### Volume per atom and formation energy computed for crystals that contain gallium

I calculated the volume per atom and formation energy of 12 crystals that contain gallium with PBEsol, using VASP, and the values are collected in the table below. The mean atomic mass is not something I calculated. It follows directly from the formula.

| crystal | structure | volume per atom (Å³) | mean atomic mass (u) | formation energy (eV/atom) |
|---|---|---|---|---|
| Ca3Ga | Fm-3m | 29.1 | 47 | -0.13 |
| Ga3WMo2O12 | C2/m | 10.6 | 43 | -2.03 |
| GaCuS2 | Ama2 | 18.4 | 49 | -0.57 |
| Ga3In3Sb3AsP2 | Pm | 27.4 | 88 | -0.14 |
| Na3Ga2In3N6 | P-6 | 14.4 | 45 | 0.14 |
| Mg3AlGaO6 | R3m | 10.9 | 24 | -2.56 |
| Al2GaN3 | I-4m2 | 10.8 | 28 | -1.20 |
| Al3GaRu2 | C2 | 13.7 | 59 | -0.64 |
| Ga2InBAs4 | Pm | 21.5 | 71 | -0.05 |
| GaPt2Sb | Pmn2_1 | 17.7 | 145 | -0.52 |
| Al5GaN6 | Pm | 10.6 | 24 | -1.35 |
| Al2GaAu3Te6 | Cm | 30.2 | 123 | -0.15 |

I see a general trend: a higher formation energy usually comes with a larger volume per atom. An exception I noticed is Na3Ga2In3N6: its formation energy of 0.14 eV/atom is above the -0.15 eV/atom of Al2GaAu3Te6, but its volume per atom, 14.4 Å³, is smaller than the 30.2 Å³ I get for Al2GaAu3Te6. Split by whether they contain nitrogen, the crystals give mean volumes per atom of 11.9 Å³ (those 3) and 19.9 Å³ (the rest). One caveat: calculations of this sort cannot confirm that every crystal here can be made, and some are only known on paper.